Table of gap between filled and empty levels, maximum shift of a host atom, defect formation energy and outward shift of the neighbours for point defects in crystals that contain tungsten

The table lists 6 point defects in crystals that contain tungsten with their gap between filled and empty levels, maximum shift of a host atom, defect formation energy and outward shift of the neighbours. All values were calculated with optB88-vdW in CP2K.

```
crystal,crystal structure,defect,gap between filled and empty levels (eV),max. shift of a host atom (Å),defect formation energy (eV),mean outward shift of neighbours (Å)
W3MoTe3Se5,P3m1,"Te-on-W antisite (site 2 of 3), cell of 36 atoms",0.0,0.676,3.362,0.33
W2Te2SeS,P3m1,"W vacancy (next to 3 S and 3 Te), cell of 23 atoms",0.0,0.352,2.842,0.01
WMoTeS3,P3m1,"Te-on-Mo antisite, cell of 24 atoms",0.0,0.314,4.958,0.23
WMoTe4,P-6m2,"Te vacancy (next to 3 W), cell of 23 atoms",0.1,0.297,2.869,-0.24
WMoSe4,P-6m2,"Se vacancy (next to 3 W), −1.6% biaxial strain in the (0001) plane, cell of 23 atoms",0.7,0.111,2.458,-0.09
WS2,P6_3/mmc,"S vacancy, cell of 23 atoms",0.4,0.052,3.515,-0.05
```

Crystals with a larger gap between filled and empty levels mostly have a smaller maximum shift of a host atom. This is a tendency, and exceptions occur. The Se vacancy in WMoSe4 and the S vacancy in WS2 go against this tendency. The Se vacancy in WMoSe4 has the larger gap between filled and empty levels of the two (0.7 eV against 0.4 eV). Yet its maximum shift of a host atom is larger (0.111 Å against 0.052 Å).

All defects are neutral. Their energies refer to atoms exchanged with the pure elements.